## A table of minimum direct gaps for crystals that contain zirconium

This table brings together 8 crystals that contain zirconium and their minimum direct gaps. The numbers come from vdW-DF-cx calculations run in VASP 6.6.1. The crystal structures had been relaxed beforehand with PBEsol. The mean atomic mass is not a result of the calculations. It follows directly from the formula.

| crystal | structure | minimum direct gap (eV) | mean atomic mass (u) |
|---|---|---|---|
| ZrPdSn | half-Heusler | 1.01 | 105.5 |
| Zr2SiPbO8 | I-4m2 | 2.25 | 45.5 |
| ZrTiO4 | P2/c | 2.83 | 33.8 |
| ZrHfO4 | Cmmm | 3.69 | 55.6 |
| ZrHfO4 | P2_1/c | 3.75 | 55.6 |
| ZrO2 | P4_2/nmc | 4.16 | 41.1 |
| ZrHf2SiO8 | I-4m2 | 4.30 | 50.4 |
| ZrHfO4 | I4_1/a | 4.34 | 55.6 |

Looking down the minimum direct gap column, the largest value belongs to ZrHfO4 (I4_1/a) (4.34 eV) and the smallest to ZrPdSn (1.01 eV). For these crystals, the mean atomic mass and the minimum direct gap appear to vary independently of each other. The 4 crystals that contain hafnium have a mean minimum direct gap of 4.02 eV. The others average 2.56 eV.